## Table of formation energy, density and volume per atom for crystals that contain indium

The table below lists formation energy, density and volume per atom for 9 crystals that contain indium. These are calculated values, obtained with PBE using CP2K. The mean atomic mass column comes from the chemical formula alone, not from the calculations.

\begin{tabular}{lrrrrr}
\hline
crystal & structure & formation energy (eV/atom) & density (g/cm³) & mean atomic mass (u) & volume per atom (Å³) \\
\hline
In5BP3N3 & Cm & 0.2157 & 5.25 & 60 & 18.99 \\
AlGaIn4Sb6 & Pm & -0.1399 & 5.15 & 107 & 34.54 \\
AlGaInSb3 & Cm & -0.1466 & 4.91 & 96 & 32.49 \\
Al3In2SbAs4 & Cm & -0.3367 & 4.46 & 73 & 27.24 \\
TiInN2 & P4/mmm & -0.4172 & 6.82 & 48 & 11.60 \\
SrLi3InTe4 & P-43m & -0.7776 & 3.96 & 82 & 34.19 \\
Ti3InN4 & Pm-3m & -1.0126 & 6.17 & 39 & 10.58 \\
LiInO & P4/mmm & -1.1078 & 5.45 & 46 & 13.99 \\
GaInO3 & R32 & -1.5873 & 6.57 & 47 & 11.76 \\
\hline
\end{tabular}

On the whole, the volume per atom goes down as the density goes up: where the density is higher, the volume per atom is usually smaller. AlGaIn4Sb6 and Al3In2SbAs4 are a case where the trend breaks. Although AlGaIn4Sb6 has the higher density, at 5.15 g/cm³ versus 4.46 g/cm³, its volume per atom is larger, at 34.54 Å³ versus 27.24 Å³. Although the atoms of AlGaIn4Sb6 take up more room than those of Al3In2SbAs4, AlGaIn4Sb6 is denser. This comes down to mass. The mean atomic mass is 107 u for AlGaIn4Sb6 and 73 u for Al3In2SbAs4, and since density is mean atomic mass divided by volume per atom, the higher mass wins out.